# Table of band gap and electron affinity for sheets that contain selenium

Below are 7 sheets that contain selenium with their band gap and electron affinity. I computed every value in Quantum ESPRESSO at the PBE level. I took the crystal structures as relaxed with PBE+D3(BJ) and did not relax them again.

```
crystal              form  band gap (eV)  electron affinity (eV)
WSe2             4 layers          1.004                    3.83
WMoSe4           2 layers          1.156                    3.84
PtSe2        single layer          1.342                    4.30
MnBi2Te2Se2  single layer          0.478                    4.54
InSe             3 layers          0.766                    4.71
Bi2TeSe2         2 layers          0.720                    4.79
ZrTeSe           2 layers          0.269                    5.21
```

The band gap ranges from 0.269 eV for ZrTeSe up to 1.342 eV for PtSe2. On the whole, a larger electron affinity goes with a smaller band gap in this table. This does not hold for PtSe2 and WSe2: PtSe2 has the larger electron affinity of the two, 4.30 eV against 3.83 eV, and still the larger band gap, 1.342 eV against 1.004 eV.